Computed defect formation energy, maximum shift of a host atom and maximum gap near the Fermi level for point defects in crystals that contain tellurium

Calculated with PBEsol in VASP, the defect formation energy, maximum shift of a host atom and maximum gap near the Fermi level of 11 point defects in crystals that contain tellurium are summarized in the following table.

| crystal | crystal structure | defect | defect formation energy (eV) | max. shift of a host atom (Å) | max. gap near the Fermi level (eV) |
|---|---|---|---|---|---|
| Mg2HgTe2Se | I-4m2 | Mg-on-Hg antisite, +2.4% biaxial strain in the (001) plane, cell of 30 atoms | -1.4 | 0.0 | 1.0 |
| Zn3HgTe2Se2 | Pmm2 | Zn-on-Hg antisite, cell of 32 atoms | -0.7 | 0.2 | 0.4 |
| Sb2Te2Se | – | Te-on-Se antisite, sheet, cell of 35 atoms | 0.2 | 0.1 | 0.8 |
| InBi2SbTe6 | – | Sb-on-Bi antisite (site 1 of 2), sheet, cell of 20 atoms | 0.2 | 0.1 | 0.3 |
| Cu3TeS3Cl | R3m | Cu vacancy, cell of 31 atoms | 0.6 | 0.1 | 0.9 |
| BiSb3Te5Se | – | Bi-on-Te antisite (site 3 of 5), sheet, cell of 20 atoms | 1.3 | 0.1 | 0.5 |
| Bi2Te2Se | – | Bi-on-Te antisite, sheet, cell of 35 atoms | 1.3 | 0.1 | 0.8 |
| Cd2TeSe | P-4m2 | Te interstitial, cell of 33 atoms | 1.5 | 1.4 | 0.4 |
| BiSb3Te6 | – | Sb vacancy (site 3 of 3), sheet, cell of 19 atoms | 1.8 | 1.9 | 0.7 |
| Zn3Cd3Te5Se | P3m1 | Te-on-Zn antisite (next to 1 Se and 3 Te), cell of 36 atoms | 2.3 | 0.5 | 0.3 |
| Zn6Te5Se | P3m1 | Te vacancy (site 1 of 5), cell of 35 atoms | 3.1 | 0.8 | 0.6 |

The Te vacancy in Zn6Te5Se shows the highest defect formation energy in the set, 3.1 eV, and the Mg-on-Hg antisite in Mg2HgTe2Se the lowest, -1.4 eV. With few exceptions, the maximum shift of a host atom is larger where the defect formation energy is higher. For the Cu vacancy in Cu3TeS3Cl and the Zn-on-Hg antisite in Zn3HgTe2Se2, the trend does not hold: the defect formation energy is 0.6 eV for the Cu vacancy in Cu3TeS3Cl and -0.7 eV for the Zn-on-Hg antisite in Zn3HgTe2Se2, whereas the maximum shift of a host atom is 0.1 Å and 0.2 Å, respectively, so the maximum shift of a host atom of the Cu vacancy in Cu3TeS3Cl is smaller. Defect energies are reported for neutral defects, with atoms exchanged with the pure elements.